Calculations with MACE-MPA-0, carried out in MACE, provide the distance to the site's neighbours and change in volume per atom of the 10 point defects in crystals that contain platinum listed below.

```
crystal,crystal structure,defect,mean distance to neighbours (Å),change in volume (%)
Ni2Pt,P-3m1,25% Al,2.616,2.6
Al2CuPt2,P3m1,"Co-doped, cell of 30 atoms",2.576,-1.4
FePt,P4/mmm,"25% Au, +1.6% biaxial strain in the (001) plane",2.733,2.2
PtSi,Pnma,6.25% Zn,2.658,0.0
Fe3Co5Pt8,Amm2,10% Mn,2.704,0.6
Fe5Ni4Pt,Pmmm,25% Co,2.566,0.4
Co3Ni3Pt2,P4mm,16.7% Zn,2.631,1.2
Fe6Co6NiPt,P4mm,16.7% Ru,2.747,1.5
Pt4Ir,I4/m,6.25% Ga,2.764,-0.5
Al3NiPtRh,P4mm,"Ge-doped, cell of 24 atoms",2.814,0.6
```

At 2.814 Å, the distance to the site's neighbours of Ge-doped Al3NiPtRh is the largest in this set. That of Fe5Ni4Pt with 25% Co, at 2.566 Å, is the smallest. Comparing distance to the site's neighbours with change in volume per atom across the table does not reveal a consistent trend.